# A computational survey of band gaps in crystals that contain gallium

The following table summarizes calculated band gaps for 6 crystals that contain gallium. The calculations employed LDA (VWN) as implemented in FLEUR. Prior to these calculations, all structures had been relaxed using PBE. The mean atomic mass is not a computed quantity but follows directly from the chemical formula.

```
crystal,structure,band gap (eV),mean atomic mass (u)
Ga2Au,I4/mcm,0.000,112.14
Ga2Pd,I4/mcm,0.000,81.96
Al2GaAs3,I-4m2,0.905,58.08
AlGaIn2N4,Pm,0.739,47.80
Sr2NbGaO6,Fm-3m,3.276,43.39
Ga2O3,P-3m1,2.341,37.49
```

With some exceptions, the crystals with a larger band gap show a lower mean atomic mass. A counterexample is given by Al2GaAs3 and AlGaIn2N4. With a band gap of 0.905 eV, Al2GaAs3 exceeds AlGaIn2N4 (0.739 eV) in this respect, but its mean atomic mass, 58.08 u, is higher than the 47.80 u found for AlGaIn2N4.